## Table of maximum zone-centre phonon frequency without LO shift, longitudinal speed of sound, elastic constant C44 and estimated Vickers hardness for crystals that contain tin

The table lists the maximum zone-centre phonon frequency without LO shift, longitudinal speed of sound, elastic constant C44 and estimated Vickers hardness of 10 crystals that contain tin, calculated with PBEsol in the unnamed plane-wave code.

```
crystal     structure  max. phonon at Γ, no LO shift (cm⁻¹)  longitudinal speed of sound (km/s)  C44 (GPa)  estimated Vickers hardness (GPa)
GeSn         wurtzite                                   233                                4.14      25.87                                 5
Si7Sn5           P3m1                                   448                                5.00      31.86                                 5
Si7Sn3            R3m                                   470                                5.72      39.01                                 6
Sn5C3           P-43m                                   475                                4.57      40.40                                 5
Si13Sn             R3                                   501                                7.74      51.93                                 9
Si14GeSn        P-42m                                   492                                7.49      67.70                                 9
Ge3Sn3N8         R-3m                                   791                                7.08     103.02                                17
Ge2SnN4           R3m                                   841                                7.37     114.08                                19
SnC       zinc blende                                   554                                6.08     117.77                                13
Si7SnC8          P3m1                                   940                               10.44     131.80                                25
```

No crystal in the table exceeds the elastic constant C44 of Si7SnC8 (131.80 GPa), and none falls below that of GeSn (25.87 GPa). As a tendency, crystals whose elastic constant C44 is higher also have a higher maximum zone-centre phonon frequency without LO shift. The tendency does not hold for Si14GeSn and Si13Sn: the elastic constant C44 of Si14GeSn is higher (67.70 GPa against 51.93 GPa), but its maximum zone-centre phonon frequency without LO shift, 492 cm⁻¹, is lower than that of Si13Sn, 501 cm⁻¹. A mean elastic constant C44 of 96.66 GPa holds for the 3 crystals that contain carbon, and one of 61.92 GPa for the others.